### Calculated net spin moment per atom and density of states near the Fermi level of crystals of space group P4/mmm

Calculated values of net spin moment per atom and density of states near the Fermi level are given below for 12 crystals of space group P4/mmm. All calculations used r2SCAN and were run in GPAW 26.7.0.

```
crystal    net moment per atom (μB)  DOS within 0.2 eV of the Fermi level (states/eV per atom)
Sr2NbFeO6                     0.475                                                      0.132
Ba2NbFeO6                     0.475                                                      0.141
AlCo5Si4                      0.406                                                      0.143
Sr2NbRuO6                     0.119                                                      0.185
Sr2TaRuO6                     0.107                                                      0.193
TaCrN2                        0.695                                                      0.411
ZrVN2                         0.544                                                      0.439
Mn2CoPt                       2.271                                                      0.447
Fe4Co5Ni                      2.129                                                      0.526
MnFePt6                       1.177                                                      0.641
Fe3Co2Ni                      2.247                                                      0.808
Mn2Pd5Pt                      1.220                                                      0.818
```

A larger net spin moment per atom tends to go with a higher density of states near the Fermi level, although not in every case. This does not hold for every pair. Sr2NbFeO6 has the larger net spin moment per atom (0.475 μB against 0.107 μB for Sr2TaRuO6), yet its density of states near the Fermi level is lower: 0.132 states/eV per atom against 0.193 states/eV per atom. Although the net spin moment per atom of Mn2CoPt (2.271 μB) is close to that of Fe3Co2Ni (2.247 μB), their densities of states near the Fermi level differ markedly: 0.447 states/eV per atom against 0.808 states/eV per atom. At the top of the range for net spin moment per atom is Mn2CoPt, with 2.271 μB. At the bottom is Sr2TaRuO6, with 0.107 μB.

Whether each of these crystals can actually be prepared is not shown by such calculations, and some of them are purely hypothetical.